Crystals of space group P3m1: calculated band gap and volume per atom

Calculated band gap and volume per atom are given below for 8 crystals of space group P3m1. All values were obtained with PBE+D3(BJ) using GPAW.

| crystal | band gap (eV) | volume per atom (Å³) |
|---|---|---|
| AlGa2P3 | 1.51 | 20.54 |
| Hf3PtSe5S3 | 0.15 | 22.49 |
| GaCuSeS | 0.00 | 21.21 |
| NbWMo2S8 | 0.00 | 17.59 |
| MgGeN2 | 0.16 | 12.04 |
| Sn3SeS5 | 0.80 | 22.92 |
| Pt2Se3S | 0.00 | 19.05 |
| SnNCl | 0.86 | 18.42 |

Although the volume per atom is nearly equal for Hf3PtSe5S3 and Sn3SeS5 (22.49 Å³ against 22.92 Å³), their band gap differs markedly: 0.15 eV against 0.80 eV. Knowing the volume per atom of a crystal in this set gives little indication of its band gap. Among the 5 crystals that contain sulfur, the band gap averages 0.19 eV. Among the remaining crystals it averages 0.84 eV.